# Calculated density of states near the Fermi level and Fermi velocity: crystals that contain oxygen

The table below collects the density of states near the Fermi level and Fermi velocity for 6 crystals that contain oxygen, computed with SCAN in VASP 6.6.1. Just so it's clear where the structures come from, they had been relaxed with r2SCAN beforehand, not with the method used for these values. As for the mean atomic mass, that's read straight off the formula rather than computed.

```
crystal	structure	DOS within 0.2 eV of the Fermi level (states/eV per atom)	mean atomic mass (u)	mean Fermi velocity (×10⁵ m/s)
CaNiO2	P4/mmm	0.48	32.69	2.2
CuO	zinc blende	1.13	39.77	2.9
CuAuO2	R-3m	0.45	73.13	3.5
CaCrO2	P4/mmm	0.20	31.02	4.2
CoNiO2	R-3m	0.19	37.41	4.4
CaMnO2	P4/mmm	0.20	31.75	5.0
```

Nothing in the table has a density of states near the Fermi level above that of CuO, 1.13 states/eV per atom, or below that of CoNiO2, 0.19 states/eV per atom. As a rough rule in this table, a higher Fermi velocity goes along with a lower density of states near the Fermi level, with some exceptions. Take CuO and CaNiO2, though. The Fermi velocity of CuO is higher, 2.9 ×10⁵ m/s to 2.2 ×10⁵ m/s, but its density of states near the Fermi level, at 1.13 states/eV per atom, is higher than the 0.48 states/eV per atom of CaNiO2.